**Minimum optical phonon frequency and band gap of crystals that contain selenium**

The table lists the minimum optical phonon frequency and band gap of 8 crystals that contain selenium. All values were calculated with r2SCAN in GPAW.

```
crystal	structure	min. optical phonon at Γ (cm⁻¹)	band gap (eV)
KNaSe	P4/nmm	87	2.542
MgScSe2I	I-4m2	33	2.241
Zn3Se2S	I-4m2	68	2.104
MgZn2HgSe4	Pmm2	28	1.233
ZnCdSe2	P6_3mc	31	1.205
Cd3Se2S	I-4m2	40	1.141
Mg6Te5Se	Cmmm	-71	1.106
Hg3Se2S	I-4m2	12	0.000
```

KNaSe has the highest minimum optical phonon frequency in the table, at 87 cm⁻¹. Mg6Te5Se has the lowest, at −71 cm⁻¹. A larger band gap usually goes with a higher minimum optical phonon frequency here. This is a tendency, not a strict rule. MgZn2HgSe4 and Cd3Se2S do not fit the tendency. The band gap is 1.233 eV for MgZn2HgSe4 and 1.141 eV for Cd3Se2S. The minimum optical phonon frequency is 28 cm⁻¹ for MgZn2HgSe4 and 40 cm⁻¹ for Cd3Se2S, so the minimum optical phonon frequency of MgZn2HgSe4 is lower. Split the table into the 3 crystals that contain magnesium and the rest. The mean minimum optical phonon frequency is −3 cm⁻¹ for the first group and 48 cm⁻¹ for the second. Negative values in this table stand for imaginary phonon frequencies. An imaginary frequency means that the structure is not stable in this form.